Films with (100) faces: work function and density of states near the Fermi level

The following table covers 8 films with (100) faces and gives their work function and density of states near the Fermi level as calculated with PBEsol in GPAW. These calculations use structures previously relaxed with r2SCAN.

| crystal | crystal structure | film | work function (eV) | DOS within 0.2 eV of the Fermi level (states/eV per atom) |
|---|---|---|---|---|
| RuSn2(100) | I4/mcm | 15.9 Å | 4.3 | 0.72 |
| WMoC(100) | Pca2_1 | 9.0 Å | 4.4 | 0.60 |
| CaPd2Ge2(100) | I4/mmm | 6.4 Å | 4.0 | 0.54 |
| KHg2(100) | Imma | 10.2 Å | 3.1 | 0.47 |
| Pt2SiGe(100) | Pmn2_1 | 5.4 Å | 4.9 | 0.47 |
| Cd2TeSe(100) | P4/nmm | 6.3 Å | 4.9 | 0.38 |
| RuB2(100) | Pmmn | 5.7 Å | 5.2 | 0.36 |
| PtGe(100) | Pnma | 11.5 Å | 4.9 | 0.34 |

The density of states near the Fermi level ranges from 0.34 states/eV per atom for PtGe(100) up to 0.72 states/eV per atom for RuSn2(100). A larger work function usually goes with a lower density of states near the Fermi level in this set. The trend fails for WMoC(100) against KHg2(100): WMoC(100) leads in work function (4.4 eV against 3.1 eV), but its density of states near the Fermi level is higher (0.60 states/eV per atom against 0.47 states/eV per atom).